For 10 crystals of space group R-3m we compute the Debye temperature, elastic constant C11 and minimum optical phonon frequency with PET-OMAD-S, using UPET 0.3.1, and collect the results in the table below.

```
crystal     elastic Debye temperature (K)  C11 (GPa)  min. optical phonon at Γ (cm⁻¹)
Zr2AlRh4Bi                          237.3     237.44                               64
Al3Ag                               358.9     129.16                               86
CuScO2                              380.1     202.48                              116
Mg3ZnGe2O8                          670.8     303.03                              135
TiCu                                295.2     163.61                              110
Sc2GaInN4                           563.4     361.84                               92
GeBiTe2                             166.5      72.16                               65
KPb3                                106.7      23.61                              −36
GaHgSe2                             200.4      99.68                               65
RbKH2                               226.6      24.49                               59
```

As a rule, though not without exception, the crystals with the higher Debye temperature also show the higher elastic constant C11. Compare Al3Ag with Zr2AlRh4Bi. The Debye temperature of Al3Ag is higher (358.9 K against 237.3 K), while its elastic constant C11 is lower (129.16 GPa against 237.44 GPa).

Whenever a phonon frequency in the table is negative, it represents an imaginary frequency, and the structure in question is not stable in this form.